**Crystals of space group Pmn2_1: densities**

I ran PET-OMat-S+D3(BJ) calculations in UPET 0.3.1 on 15 crystals of space group Pmn2_1, and the table below collects their densities. I took the mean atomic mass from the formula, not from the calculations.

```
crystal     density (g/cm³)  mean atomic mass (u)
WMoSe3S               7.884                 91.46
Hg2SeS                7.673                128.05
FeTeS                 7.118                 71.83
GaInN2                6.541                 53.14
BiSbS2Br2             5.791                 92.44
In2PN                 5.681                 68.66
In2SbAs               5.587                106.58
CsRbPb2I6             5.337                139.42
MgZnTe2               4.681                 86.22
CsRbPb2Cl6            4.374                 84.55
VAsO5                 3.686                 29.41
Ca2SeSO6              3.361                 28.72
LiGaS2                2.976                 35.20
ZrTiO4                2.941                 33.85
Li3VO4                2.691                 16.97
```

Where the density is higher, the mean atomic mass is usually higher too. FeTeS and CsRbPb2I6 do not fit the tendency. With 7.118 g/cm³ against 5.337 g/cm³, FeTeS has the higher density, while its mean atomic mass of 71.83 u is lower than the 139.42 u of CsRbPb2I6.

Although its atoms are heavier, CsRbPb2I6 is less dense than FeTeS because they take up more room: 43.379 Å³ per atom against 16.758 Å³. Density is mean atomic mass over volume per atom, so this accounts for the difference. Of all entries, WMoSe3S shows the highest density, 7.884 g/cm³. At the other end is Li3VO4, with 2.691 g/cm³. Mean density: 3.170 g/cm³ for the 4 crystals that contain oxygen, 5.786 g/cm³ for all others.